### Computed mean nearest-neighbour distance and density for crystals of two elements

The following table contains the mean nearest-neighbour distance and density of 12 crystals of two elements. These values were obtained by calculation with WC, run in Quantum ESPRESSO. The mean atomic mass was determined from the chemical formula and not from the calculations.

| crystal | mean nearest-neighbour distance (Å) | density (g/cm³) | mean atomic mass (u) |
|---|---|---|---|
| SiO2 (P3_121) | 1.62 | 2.6 | 20.03 |
| LiCl (rock salt) | 2.54 | 2.2 | 21.20 |
| Mg2Si (antifluorite) | 2.75 | 2.0 | 25.56 |
| VN (rock salt) | 2.04 | 6.3 | 32.47 |
| TiAs (rock salt) | 2.56 | 6.1 | 61.39 |
| CdO (rock salt) | 2.35 | 8.2 | 64.20 |
| Lu2O3 (P-3m1) | 2.18 | 11.0 | 79.59 |
| ZnTe (wurtzite) | 2.63 | 5.7 | 96.49 |
| TaZn2 (cubic Laves) | 2.62 | 12.0 | 103.90 |
| HgS (rock salt) | 2.73 | 9.5 | 116.33 |
| TaPd3 (Cu3Au type) | 2.78 | 13.7 | 125.05 |
| Hf2Zn (I4/mmm) | 2.87 | 12.3 | 140.79 |

The largest mean nearest-neighbour distance in the table was that of Hf2Zn (2.87 Å), and the smallest was that of SiO2 (1.62 Å). A higher mean atomic mass was usually found in the crystals whose mean nearest-neighbour distance was larger. One exception was Mg2Si, whose mean nearest-neighbour distance of 2.75 Å was larger than the 2.18 Å of Lu2O3, while its mean atomic mass, 25.56 u, was lower than that of Lu2O3, 79.59 u. The mean atomic mass of Mg2Si was 25.56 u and that of HgS was 116.33 u, a clear difference, while their mean nearest-neighbour distance was nearly equal at 2.75 Å and 2.73 Å.